### Point defects in crystals that contain germanium: calculated defect formation energy, outward shift of the neighbours and maximum shift of a host atom

This table collects PET-OMat-S results for the defect formation energy, outward shift of the neighbours and maximum shift of a host atom of 9 point defects in crystals that contain germanium. I performed the calculations with UPET 0.3.1.

| crystal | crystal structure | defect | defect formation energy (eV) | mean outward shift of neighbours (Å) | max. shift of a host atom (Å) |
|---|---|---|---|---|---|
| Hg4GeSnSe8 | C2 | Ge-on-Se antisite (site 1 of 4), cell of 28 atoms | 1.16 | -0.27 | 1.39 |
| NiPtSiGe | P2_1/m | Pt vacancy, cell of 31 atoms | 2.04 | -0.08 | 0.22 |
| Si4Ge3Sn2C3 | Pmm2 | C-on-Sn antisite, cell of 24 atoms | 3.55 | -0.56 | 0.57 |
| SrGe2 | CdI2 type | Sr vacancy, cell of 26 atoms | 2.36 | -0.01 | 0.08 |
| Ge6TeSe5 | Cm | Se vacancy (site 3 of 3), cell of 35 atoms | 2.19 | -0.25 | 0.65 |
| Si5GeC4 | Imm2 | Si vacancy (next to 3 C), cell of 29 atoms | 0.81 | 0.04 | 1.97 |
| SiGe4 | I-4m2 | Ge vacancy (site 1 of 5), cell of 49 atoms | 3.36 | -0.38 | 0.39 |
| Si7Ge5 | R3 | Ge vacancy (site 2 of 5), cell of 23 atoms | 3.33 | -0.27 | 0.30 |
| Si7Ge3 | C2 | Si vacancy (site 3 of 4), cell of 29 atoms | 3.19 | -0.22 | 0.27 |

I find the largest outward shift of the neighbours for the Si vacancy in Si5GeC4 and the smallest for the C-on-Sn antisite in Si4Ge3Sn2C3, at 0.04 Å and -0.56 Å respectively. As a rule, though not without exceptions, the crystals with a higher defect formation energy are those whose outward shift of the neighbours is smaller. Compare the Sr vacancy in SrGe2 and the Ge-on-Se antisite in Hg4GeSnSe8. The defect formation energy of the Sr vacancy in SrGe2 is higher (2.36 eV against 1.16 eV), but its outward shift of the neighbours is larger (-0.01 Å against -0.27 Å), contrary to the tendency.

I consider neutral defects only, with energies taken relative to the pure elements as the reservoirs for exchanged atoms.